The change in volume per atom, density of states near the Fermi level and distance to the site's neighbours of 10 point defects in crystals that contain carbon follow, all computed in VASP 6.6.1 with PBE.

\begin{tabular}{lrrrrr}
\hline
crystal & crystal structure & defect & change in volume (\%) & DOS within 0.4 eV of the Fermi level (states/eV per atom) & mean distance to neighbours (Å) \\
\hline
Nb2WCN2 & P3m1 & P-doped, cell of 24 atoms & 3.44 & 0.155 & 2.34 \\
ZrHf4C5 & R-3m & 8.33\% W & -1.51 & 0.192 & 2.25 \\
Ta3CN2 & Amm2 & 16.7\% Bi & 5.62 & 0.355 & 2.47 \\
Hf2SnC & P6\_3/mmc & 25\% Pb & 0.95 & 0.368 & 3.25 \\
TiNb2CN2 & I4mm & 10\% O & 0.52 & 0.424 & 2.34 \\
Cr2AlC & P6\_3/mmc & 25\% Ni & 0.34 & 0.637 & 2.00 \\
VMnAlC & P-6m2 & 12.5\% Sn & 1.87 & 0.758 & 2.81 \\
SiC & Pmm2 & N-doped, +2.4\% biaxial strain in the (010) plane, cell of 32 atoms & 0.48 & 0.176 & 1.80 \\
WSiC2 & R3m & N-doped, cell of 28 atoms & -0.69 & 0.404 & 2.00 \\
Hf4CN3 & Pm-3m & 12.5\% P & 1.56 & 0.341 & 2.43 \\
\hline
\end{tabular}

The distance to the site's neighbours is largest for Hf2SnC with 25% Pb, at 3.25 Å, and smallest for N-doped SiC, at 1.80 Å. As a rule, where the change in volume per atom is larger, the distance to the site's neighbours is larger too. Exceptions exist, among them P-doped Nb2WCN2 and Hf2SnC with 25% Pb. The change in volume per atom of P-doped Nb2WCN2 is larger (3.44 % versus 0.95 %), while its distance to the site's neighbours is smaller (2.34 Å versus 3.25 Å).